For each of 8 films with (001) faces, the table lists the electron affinity, band gap and ionisation energy. These are computed values, obtained with rev-vdW-DF2 as implemented in CP2K. The crystal structures had been relaxed with PBEsol before these calculations.

```
crystal         crystal structure    film  electron affinity (eV)  band gap (eV)  ionisation energy (eV)
LiAgF4(001)                P2_1/c  12.1 Å                     8.4          0.593                    9.02
SiO2(001)                P4_12_12   7.0 Å                     4.3          3.908                    8.26
GaInO3(001)                  C2/m   5.9 Å                     6.1          0.752                    6.90
TaNO(001)                    C2/m  19.2 Å                     4.6          1.718                    6.27
TaInSe2S2(001)             P2_1/c  12.7 Å                     5.7          0.272                    5.93
Sc4InN5(001)                 I4/m   6.8 Å                     3.0          1.213                    4.18
ScAlN2(001)              I4_1/amd   8.4 Å                     2.7          1.350                    4.02
BaO(001)                rock salt   8.4 Å                     1.6          1.742                    3.34
```

No crystal in the table exceeds the electron affinity of LiAgF4(001), which is 8.4 eV, and none falls below that of BaO(001), which is 1.6 eV. Crystals with a higher ionisation energy mostly have a larger electron affinity as well. One exception is SiO2(001). Its ionisation energy is higher than that of TaInSe2S2(001) (8.26 eV against 5.93 eV), and still its electron affinity, at 4.3 eV, is smaller than that of TaInSe2S2(001), at 5.7 eV.